### Results for Poisson's ratio and volume per atom of crystals of space group C2

In the table that follows, 16 crystals of space group C2 are listed together with their Poisson's ratio and volume per atom, as calculated with PET-OMat-S in UPET.

<table>
<tr><th>crystal</th><th>Poisson's ratio</th><th>volume per atom (Å³)</th></tr>
<tr><td>Li8V2SbAsO12</td><td>0.279</td><td>9.381</td></tr>
<tr><td>Mg3Zn3Ga4N8</td><td>0.299</td><td>12.222</td></tr>
<tr><td>Al3GaFe2</td><td>0.284</td><td>12.962</td></tr>
<tr><td>CaMgHN</td><td>0.204</td><td>13.368</td></tr>
<tr><td>Ta3Si5Ge</td><td>0.214</td><td>14.989</td></tr>
<tr><td>Pd5Pt3W4</td><td>0.318</td><td>15.274</td></tr>
<tr><td>Al6Sb2As3P</td><td>0.263</td><td>25.142</td></tr>
<tr><td>ZnSiSbAs</td><td>0.253</td><td>25.153</td></tr>
<tr><td>Ga4FeAgSe8</td><td>0.267</td><td>25.325</td></tr>
<tr><td>ZnCuAgSnSe4</td><td>0.336</td><td>25.495</td></tr>
<tr><td>Zn2Ge2Sb3P</td><td>0.262</td><td>27.045</td></tr>
<tr><td>Al2GaIn4B3Sb10</td><td>0.275</td><td>28.390</td></tr>
<tr><td>Cd2Ge2Bi2AsP</td><td>0.325</td><td>30.031</td></tr>
<tr><td>Al3In5Te8</td><td>0.237</td><td>32.338</td></tr>
<tr><td>Al2GaIn5Te8</td><td>0.243</td><td>32.553</td></tr>
<tr><td>Cd2CuAg3I8</td><td>0.291</td><td>38.779</td></tr>
</table>

At one end of the range lies ZnCuAgSnSe4, with a Poisson's ratio of 0.336, and at the other end lies CaMgHN, with a Poisson's ratio of 0.204. When the entries are compared, no systematic connection is found between the volume per atom and the Poisson's ratio. Although Ga4FeAgSe8 and ZnCuAgSnSe4 hardly differ in the volume per atom, at 25.325 Å³ and 25.495 Å³, a clear difference is seen in the Poisson's ratio, at 0.267 and 0.336. The calculations do not establish that every one of these crystals can be made, and a number of them exist only on paper.